Calculated minimum direct gap and effective electron mass for 15 crystals that contain boron are given in the table. The calculations used LDA as implemented in SIESTA 5.4.2. The geometries used here come from an earlier relaxation with r2SCAN.

```
crystal           minimum direct gap (eV)  electron mass (mₑ)
Si2BP (I-42d)                       0.305                0.31
Sc3In4BN8 (P3m1)                    0.563                0.20
Y2In3BN6 (Cm)                       0.865                0.23
AlIn2BN4 (Pm)                       1.104                0.21
Al2B3P2N3 (Cm)                      1.535                0.43
Al3In2BN6 (Cm)                      1.741                0.27
Sc2AlBN4 (Pm)                       1.965                1.24
ScAl3B4N8 (Pm)                      2.308                1.32
Sc2Al3BN6 (Cm)                      2.955                1.33
AlGa2BN4 (Pm)                       3.107                0.34
Al2PbB2O7 (R32)                     4.413                1.62
AlBN2 (Pca2_1)                      4.466                0.65
SrAl2B2O7 (R32)                     4.603                0.54
BaAl2B2O7 (R32)                     4.651                0.54
B2O3 (P3_121)                       6.428                1.64
```

The minimum direct gap ranges from 0.305 eV for Si2BP to 6.428 eV for B2O3. The effective electron mass and the minimum direct gap broadly rise together. Crystals with a larger effective electron mass mostly also have a larger minimum direct gap. This does not hold for Sc2Al3BN6 and BaAl2B2O7. Although the effective electron mass of Sc2Al3BN6 is larger (1.33 mₑ compared with 0.54 mₑ), its minimum direct gap is smaller (2.955 eV compared with 4.651 eV). Averaged over the 4 crystals that contain oxygen, the minimum direct gap is 5.024 eV. For the rest of the table the mean is 1.901 eV.